This table gives the band gap and surface energy of 8 films with (010) faces that contain selenium. All values were calculated with PBEsol using the unnamed code.

```
crystal,crystal structure,film,band gap (eV),surface energy (J/m²)
Mg2CdSe3(010),Cc,6.3 Å,2.27,0.46
Mg2CdSeS2(010),Cmc2_1,7.1 Å,2.49,0.47
Ge2SnTe2Se(010),Cm,8.3 Å,0.60,0.30
Cd4Se3S(010),Cm,4.3 Å,2.21,0.29
IrSnSe(010),P2_1/c,9.5 Å,0.00,1.27
PdSeS(010),Pca2_1,17.1 Å,0.00,0.58
FeAsSe(010),P2_1/c,14.5 Å,0.00,1.33
Zn2SeS(010),Cm,5.8 Å,2.10,0.49
```

The surface energy ranges from 0.29 J/m² for Cd4Se3S(010) to 1.33 J/m² for FeAsSe(010). As a rule, though with some exceptions, I find a lower surface energy for crystals whose band gap is larger. For Mg2CdSeS2(010) and Ge2SnTe2Se(010), the trend is reversed: Mg2CdSeS2(010) has the larger band gap of the two (2.49 eV and 0.60 eV), but the surface energy of Mg2CdSeS2(010) (0.47 J/m²) is higher than that of Ge2SnTe2Se(010) (0.30 J/m²). The 3 crystals that contain cadmium have a mean surface energy of 0.41 J/m², compared with 0.79 J/m² for the others.